We calculated the density of states near the Fermi level and Fermi velocity for 17 crystals that contain aluminium and collected the results in the table below. The method was PBEsol, and the program was CP2K 2026.2. Before these calculations, the crystal structures had been relaxed with PBE. We did not calculate the mean atomic mass. It came straight from the formula of each crystal.

```
crystal  structure  mean atomic mass (u)  DOS within 0.2 eV of the Fermi level (states/eV per atom)  mean Fermi velocity (×10⁵ m/s)
AlRu     CsCl type                 64.03                                                       0.80                           5.593
AlW           Cmmm                105.41                                                       0.48                           6.938
HfAl       WC type                102.74                                                       1.07                           3.765
AlNiPt        P3m1                 93.58                                                       0.67                           4.401
AlPt        P4/mmm                111.03                                                       0.34                           9.030
Al2CoCu      P-6m2                 44.11                                                       0.68                           3.668
AlCuTe2       R-3m                 86.43                                                       0.48                           5.922
AlNi     CsCl type                 42.84                                                       0.43                           6.877
NbAl2Ni    Heusler                 51.39                                                       0.98                           2.680
AlCuPt2     P4/mmm                120.17                                                       0.19                           5.729
TiTaAl2       P2/m                 70.70                                                       0.90                           2.871
AlCuMo2     P4/mmm                 70.61                                                       0.49                           5.653
AlCo       WC type                 42.96                                                       0.61                           4.614
AlPtIr        P3m1                138.09                                                       0.38                           6.911
TaAl2Ni    Heusler                 73.40                                                       0.84                           3.053
TiAl2Ni    Heusler                 40.13                                                       1.06                           2.013
Al2NiW     Heusler                 74.12                                                       0.84                           3.622
```

The highest density of states near the Fermi level in the table belonged to HfAl, with 1.07 states/eV per atom, and the lowest to AlCuPt2, with 0.19 states/eV per atom. When we sorted the crystals by Fermi velocity, the density of states near the Fermi level mostly went the other way: where the Fermi velocity was higher, the density of states near the Fermi level was usually lower. Not all crystals followed this. Compared with AlCuPt2, AlW had a higher Fermi velocity, 6.938 ×10⁵ m/s against 5.729 ×10⁵ m/s, and still a higher density of states near the Fermi level, 0.48 states/eV per atom against 0.19 states/eV per atom. Averaged over the 4 crystals that contain platinum, the density of states near the Fermi level was 0.40 states/eV per atom. Averaged over the others, it was 0.74 states/eV per atom.